## Calculated ionisation energy and minimum direct gap for films that contain silicon

For 11 films that contain silicon, the ionisation energy and minimum direct gap given below were calculated with AM05 using SIESTA. The geometries come from an earlier relaxation with PBEsol.

```
crystal         crystal structure              film  ionisation energy (eV)  minimum direct gap (eV)
SnGeSiC(11-20)               P3m1             7.4 Å                    4.45                     0.33
Si3Ge2C(11-20)               P3m1             3.6 Å                    4.78                     0.71
SiGe(110)             zinc blende  13.7 Å, H-capped                    4.31                     0.95
CdSiCS(11-20)                P3m1             6.7 Å                    4.59                     1.25
SiSn(010)                      Cm   6.3 Å, H-capped                    4.54                     1.31
Si2Sn(101)               I4_1/amd   4.0 Å, H-capped                    4.57                     1.35
SiGeSn2(11-20)                R3m   6.4 Å, H-capped                    4.57                     1.40
SiC(110)              zinc blende  20.0 Å, H-capped                    4.94                     1.46
Si3N4(0001)                P6_3/m             7.3 Å                    5.65                     1.84
MgSiN2(100)                Pna2_1             5.3 Å                    4.66                     2.59
SiO2(100)                  rutile            10.5 Å                    8.50                     4.47
```

The minimum direct gap ranges from 0.33 eV for SnGeSiC(11-20) to 4.47 eV for SiO2(100). Comparing any two crystals, the one with the higher ionisation energy usually has the larger minimum direct gap too. For Si3Ge2C(11-20) and Si2Sn(101), the ionisation energy is 4.78 eV and 4.57 eV, and the minimum direct gap is 0.71 eV and 1.35 eV. Here the crystal with the higher ionisation energy has the smaller minimum direct gap, against the tendency. The 4 crystals that contain germanium have a mean minimum direct gap of 0.85 eV, the others one of 2.04 eV.